The following table gives calculated values for the mean nearest-neighbour distance and density of states near the Fermi level of 9 films that contain copper. The calculations were carried out in the unnamed code with PBEsol.

| crystal | crystal structure | film | mean nearest-neighbour distance (Å) | DOS within 0.2 eV of the Fermi level (states/eV per atom) |
|---|---|---|---|---|
| Cu3Au(111) | Cu3Au type | 12.9 Å | 2.590 | 0.3 |
| Cu2Ag3(101) | P4/nmm | 11.2 Å | 2.619 | 0.3 |
| ZnGaCuIr(100) | – | 10 Å, Cu at the surface | 2.540 | 0.4 |
| CuAuSn2(11-20) | P-6m2 | 8.5 Å | 2.616 | 0.4 |
| ZnCuAgPt(110) | Pmm2 | 11.2 Å | 2.594 | 0.4 |
| CuAsS(001) | – | 11 Å, As at the surface | 2.214 | 0.4 |
| ScCu2N2Cl(11-20) | P-6m2 | 7.9 Å | 2.009 | 0.7 |
| CoCuAg(11-20) | P3m1 | 4.0 Å | 2.434 | 0.9 |
| Ni2Cu3(10-11) | R-3m | 8.6 Å | 2.418 | 0.9 |

Among these crystals, the mean nearest-neighbour distance is largest for Cu2Ag3(101) and smallest for ScCu2N2Cl(11-20), with values of 2.619 Å and 2.009 Å respectively. In most cases, a crystal whose density of states near the Fermi level is higher has a mean nearest-neighbour distance that is smaller. Not every crystal fits this picture. For CuAuSn2(11-20) the density of states near the Fermi level is 0.4 states/eV per atom, which is higher than the 0.3 states/eV per atom of Cu3Au(111), but for Cu3Au(111) the mean nearest-neighbour distance is 2.590 Å, and that of CuAuSn2(11-20), 2.616 Å, is larger. A further exception concerns CoCuAg(11-20) and CuAsS(001): CoCuAg(11-20) has the higher density of states near the Fermi level (0.9 states/eV per atom against 0.4 states/eV per atom), yet its mean nearest-neighbour distance is larger than that of CuAsS(001) (2.434 Å against 2.214 Å).